### Table of maximum shift of a host atom and maximum gap near the Fermi level for oxygen vacancies

Each of the 10 oxygen vacancies in this table comes with its maximum shift of a host atom and maximum gap near the Fermi level, as calculated with PBEsol in Quantum ESPRESSO 7.5.

| crystal | crystal structure | defect | max. shift of a host atom (Å) | max. gap near the Fermi level (eV) |
|---|---|---|---|---|
| TiO2 | Pnma | O vacancy (3-fold site), cell of 23 atoms | 0.3 | 2.66 |
| Mg2Ti3O8 | P6_3mc | O vacancy (next to 1 Mg and 3 Ti), cell of 25 atoms | 0.1 | 1.86 |
| LaAs3O9 | C222_1 | O vacancy (site 1 of 5), cell of 25 atoms | 0.6 | 2.18 |
| Na5ReO6 | C2/m | O vacancy (site 1 of 2), cell of 35 atoms | 0.4 | 2.19 |
| LaYAl2O6 | R32 | O vacancy (6-fold site), cell of 39 atoms | 0.3 | 2.37 |
| MgZnO2 | P3m1 | O vacancy (site 5 of 6), cell of 47 atoms | 0.3 | 1.42 |
| ZrTi2GeO8 | Pm | O vacancy (site 4 of 8), cell of 23 atoms | 1.2 | 2.07 |
| HfO2 | P4_2/nmc | O vacancy, cell of 23 atoms | 0.1 | 2.83 |
| SiO2 | P2_1 | O vacancy (site 4 of 4), cell of 35 atoms | 0.7 | 5.41 |
| PbTiO3 | P4mm | O vacancy (next to 1 Ti), cell of 29 atoms | 0.5 | 1.30 |

No crystal in the table exceeds the maximum gap near the Fermi level of the O vacancy in SiO2, at 5.41 eV, and none falls below that of the O vacancy in PbTiO3, at 1.30 eV. In this table, maximum shift of a host atom and maximum gap near the Fermi level show no clear connection.